How films with (0001) faces compare in ionisation energy and electron affinity

Here we compare 7 films with (0001) faces by their ionisation energy and electron affinity. Every value comes from a revTPSS calculation in VASP. A prior relaxation with PBE fixes the crystal structures used here.

```
crystal         crystal structure                     film  ionisation energy (eV)  electron affinity (eV)
Ga2O3(0001)                  R-3c                    6.8 Å                     7.1                     4.1
YIn3O6(0001)                    –   10 Å, Y at the surface                     3.6                     1.7
Ge3N4(0001)                P6_3/m                    7.8 Å                     6.0                     5.1
Rh2O3(0001)                  R-3c                    7.0 Å                     4.8                     4.4
In2O3(0001)                     –  10 Å, In at the surface                     6.4                     5.0
Si5Se2O8(0001)                  –   9 Å, Se at the surface                     6.6                     3.9
SiO2(0001)                      –    9 Å, O at the surface                     8.4                     4.6
```

This set of crystals reveals no clear connection between the electron affinity and the ionisation energy. No crystal here has an electron affinity above that of Ge3N4(0001), 5.1 eV, and none falls below that of YIn3O6(0001), 1.7 eV.